**Table of ionisation energy and band gap for films with (111) faces**

For 16 films with (111) faces, the ionisation energy and band gap were calculated with PBE, using GPAW. The results are given in the table below.

```
crystal         crystal structure                              film  ionisation energy (eV)  band gap (eV)
Rb2Se(111)           antifluorite                             4.6 Å                     3.0           1.60
Mg2Sn(111)           antifluorite                             3.9 Å                     3.7           0.31
SrH2(111)                       –            10 Å, H at the surface                     4.2           1.70
Ge(111)                   diamond                   6.7 Å, H-capped                     4.7           0.58
Li4Cu2Te3(111)                  –           11 Å, Cu at the surface                     5.0           0.92
Ag2O(111)                   Pn-3m                             5.6 Å                     5.4           0.69
Sr3H2F4(111)                    –            10 Å, H at the surface                     5.6           4.36
PbF2(111)                fluorite                            13.8 Å                     6.6           4.23
Si4F(111)                       –  13 Å, H-capped, F at the surface                     6.6           0.84
Rb2TiCl6(111)               Fm-3m                            11.8 Å                     6.7           2.24
Cs2PbCl6(111)               Fm-3m                            12.5 Å                     7.0           1.58
BaCl2(111)               fluorite                             4.3 Å                     7.0           5.01
BaF2(111)                fluorite                            10.9 Å                     7.3           6.08
CaF2(111)                fluorite                            15.9 Å                     8.0           6.65
CdF2(111)                fluorite                             6.3 Å                     8.3           3.16
Sr3Cl2F4(111)                   –           10 Å, Cl at the surface                     8.6           5.37
```

As a general tendency, the band gap is larger where the ionisation energy is higher. One exception concerns Cs2PbCl6(111) and Sr3H2F4(111). The ionisation energy is higher for Cs2PbCl6(111) (7.0 eV) than for Sr3H2F4(111) (5.6 eV), while the band gap of Cs2PbCl6(111), at 1.58 eV, is smaller than that of Sr3H2F4(111), at 4.36 eV. Similarly, Ag2O(111) and Rb2Se(111) do not conform. The ionisation energy of Ag2O(111), 5.4 eV, is higher than the 3.0 eV of Rb2Se(111). Even so, the band gap of Ag2O(111) (0.69 eV) is smaller than that of Rb2Se(111) (1.60 eV).